Computed work function, net spin moment per atom and density of states near the Fermi level of selected films with (100) faces

Calculations with PW91 in SIESTA provide the work function, net spin moment per atom and density of states near the Fermi level of the 6 films with (100) faces compiled below. Structural relaxation preceded the calculations and was carried out with PBEsol.

| crystal | crystal structure | film | work function (eV) | net moment per atom (μB) | DOS within 0.2 eV of the Fermi level (states/eV per atom) |
|---|---|---|---|---|---|
| FeNi3(100) | Pmmn | 4.0 Å | 4.9 | 1.23 | 1.223 |
| Co6Pd(100) | C2/m | 11.7 Å | 4.1 | 1.52 | 1.153 |
| KMnCoAs2(100) | I-4m2 | 3.8 Å | 4.1 | 0.93 | 0.489 |
| TiVO4(100) | P-42_1m | 4.6 Å | 5.1 | 0.17 | 0.334 |
| Sr2HfRuO6(100) | I4/m | 8.4 Å | 4.1 | 0.20 | 0.178 |
| VO2(100) | P4_2/mnm | 11.3 Å | 5.7 | 0.33 | 0.419 |

Crystals with a larger net spin moment per atom tend to have a higher density of states near the Fermi level. Co6Pd(100) and FeNi3(100) run counter to this trend. The net spin moment per atom is 1.52 μB for Co6Pd(100) and 1.23 μB for FeNi3(100), whereas the density of states near the Fermi level is 1.153 states/eV per atom and 1.223 states/eV per atom, so that the density of states near the Fermi level of Co6Pd(100) is lower despite its larger net spin moment per atom. Separating the 3 crystals that contain oxygen from the others gives mean density of states near the Fermi level values of 0.310 states/eV per atom and 0.955 states/eV per atom, respectively. Among the entries, the highest density of states near the Fermi level belongs to FeNi3(100), at 1.223 states/eV per atom, and the lowest to Sr2HfRuO6(100), at 0.178 states/eV per atom.